Density of states near the Fermi level and maximum atomic spin moment of point defects in crystals that contain vanadium

What follows is a table of density of states near the Fermi level and maximum atomic spin moment for 12 point defects in crystals that contain vanadium, computed with LDA in SIESTA. The structures were not relaxed with the same method. That step had been done with PBE+D3(BJ) beforehand.

| crystal | crystal structure | defect | DOS within 0.4 eV of the Fermi level (states/eV per atom) | max. spin moment of an atom (μB) |
|---|---|---|---|---|
| V2TeSeS2 | P3m1 | 12.5% Sc | 0.78 | 0.8 |
| VSe2 | CdI2 type | Sb-doped, +1.5% biaxial strain in the (0001) plane, cell of 24 atoms | 0.72 | 0.7 |
| VWS4 | P-6m2 | W vacancy, cell of 23 atoms | 0.70 | 0.3 |
| VMoSe2S2 | P3m1 | Bi-doped, cell of 24 atoms | 0.60 | 0.4 |
| VSbS4 | P-6m2 | Hf-doped, cell of 24 atoms | 0.56 | 0.8 |
| ZrVS4 | P-6m2 | P-doped, +1% biaxial strain in the (0001) plane, cell of 24 atoms | 0.55 | 0.6 |
| VSnS4 | P2/m | Sb-doped, cell of 24 atoms | 0.53 | 0.7 |
| VWSe2S2 | P3m1 | Nb-doped, cell of 24 atoms | 0.48 | 0.5 |
| VMoS4 | P-6m2 | As-doped, cell of 24 atoms | 0.46 | 0.0 |
| VWTe2S2 | P-6m2 | Br-doped, cell of 24 atoms | 0.39 | 0.0 |
| VMoSeS3 | P3m1 | Bi-doped, cell of 24 atoms | 0.36 | 0.0 |
| VW2MoS8 | Pmm2 | Al-doped, cell of 24 atoms | 0.36 | 0.0 |

Averaged over the 4 crystals that contain molybdenum, the density of states near the Fermi level is 0.45 states/eV per atom. For the remaining crystals the mean is 0.59 states/eV per atom. The density of states near the Fermi level and the maximum atomic spin moment mostly move together in this table, with a higher density of states near the Fermi level usually meaning a larger maximum atomic spin moment. An example that does not fit is the W vacancy in VWS4, whose density of states near the Fermi level of 0.70 states/eV per atom is higher than the 0.53 states/eV per atom of Sb-doped VSnS4, while its maximum atomic spin moment, at 0.3 μB, is smaller than the 0.7 μB of Sb-doped VSnS4.